# The band gaps of crystals of space group P3m1 that contain sulfur

For 8 crystals of space group P3m1 that contain sulfur, the table gives the band gaps. The values come from calculations with revTPSS, carried out in VASP. The crystal structures had been relaxed beforehand with a different method, r2SCAN. Unlike the other columns, the mean atomic mass requires no calculation beyond the formula.

| crystal | mean atomic mass (u) | band gap (eV) |
|---|---|---|
| Hg4Se3S | 133.9 | 0.0 |
| Cd5HgTe3S3 | 103.5 | 0.0 |
| Cd2Hg2SeS3 | 100.1 | 0.0 |
| Cd4Pb2Se3S3 | 99.8 | 1.4 |
| Cd4Hg2Se3S3 | 98.7 | 0.2 |
| Zn2Cd4Se3S3 | 76.1 | 0.9 |
| Mn2Cd4Se3S3 | 74.4 | 0.3 |
| Mg2Cd4Se3S3 | 69.3 | 1.3 |

Of the crystals in the table, 4 contain mercury. Their band gap averages 0.1 eV, against 1.0 eV for the others. As a rule, a larger band gap goes with a lower mean atomic mass, though the rule need not hold for every pair. The tendency does not hold for Cd4Pb2Se3S3 and Mn2Cd4Se3S3. Although the band gap is larger for Cd4Pb2Se3S3, at 1.4 eV compared with 0.3 eV, its mean atomic mass of 99.8 u is higher than the 74.4 u of Mn2Cd4Se3S3.